# Computed refractive index and shear modulus for crystals of space group Pm-3m that contain iodine

This table brings together 13 crystals of space group Pm-3m that contain iodine and their refractive index and shear modulus. The numbers come from PBEsol calculations run in Quantum ESPRESSO.

```
crystal	long-wavelength refractive index	shear modulus (GPa)
Cs3NaI4	1.722	5
Rb4I3Br	1.672	6
Rb4I3F	1.624	6
K3NaI4	1.754	7
RbLi3I4	1.916	9
Na4HI3	1.855	10
Na4I3Cl	1.797	10
K4IF3	1.485	11
Na4H3I	1.832	12
NaLi3I4	2.013	13
Li4I3Br	2.034	16
Li4I3Cl	1.996	16
Li4H3I	2.044	19
```

The shear modulus and the refractive index mostly go up together in this table: a higher shear modulus usually comes with a higher refractive index. Not all crystals follow this pattern. The shear modulus is higher for K4IF3 (11 GPa) than for K3NaI4 (7 GPa), whereas the refractive index of K4IF3 (1.485) is lower than that of K3NaI4 (1.754). On average, the shear modulus is 15 GPa for the 5 crystals that contain lithium and 8 GPa for the rest. Looking down the shear modulus column, the largest value belongs to Li4H3I (19 GPa) and the smallest to Cs3NaI4 (5 GPa).